For 9 point defects in crystals that contain aluminium we calculated the distance to the site's neighbours, change in volume per atom and substitution energy with r2SCAN, using VASP, and collected the results in the table below.

| crystal | crystal structure | defect | mean distance to neighbours (Å) | change in volume (%) | substitution energy (eV) |
|---|---|---|---|---|---|
| Al2Cu | CdI2 type | Co-doped, cell of 27 atoms | 2.653 | -1.217 | -0.2 |
| Al5InSb6 | Pm | Se-doped, cell of 24 atoms | 2.633 | -0.989 | 0.2 |
| SrAl2Si2 | P-3m1 | Ga-doped, cell of 30 atoms | 2.537 | -0.097 | 0.2 |
| TiAlRu2 | Heusler | Ga-doped, cell of 32 atoms | 2.630 | 0.049 | 0.6 |
| AlIr | CsCl type | Pt-doped, cell of 32 atoms | 2.611 | 0.499 | 0.6 |
| AlPt3 | I4/mcm | Ga-doped, cell of 32 atoms | 2.774 | 0.195 | 1.0 |
| GaAlAs2 | P2/m | Si-doped, cell of 32 atoms | 2.412 | -0.344 | 1.3 |
| Al2Ru | Fddd | Cd-doped, cell of 24 atoms | 2.717 | 1.924 | 2.5 |
| Al2O3 | R3m | Ga-doped, cell of 35 atoms | 1.882 | 1.181 | 3.5 |

Of the crystals listed, Ga-doped Al2O3 has the highest substitution energy (3.5 eV) and Co-doped Al2Cu the lowest (-0.2 eV). As a rule, the change in volume per atom is larger where the substitution energy is higher. This is a tendency, not a strict law. Compare Si-doped GaAlAs2 with Pt-doped AlIr. Although Si-doped GaAlAs2 has the higher substitution energy (1.3 eV, against 0.6 eV), its change in volume per atom of -0.344 % is smaller than the 0.499 % of Pt-doped AlIr.

All defects are neutral, and their energies refer to atoms exchanged with the pure elements.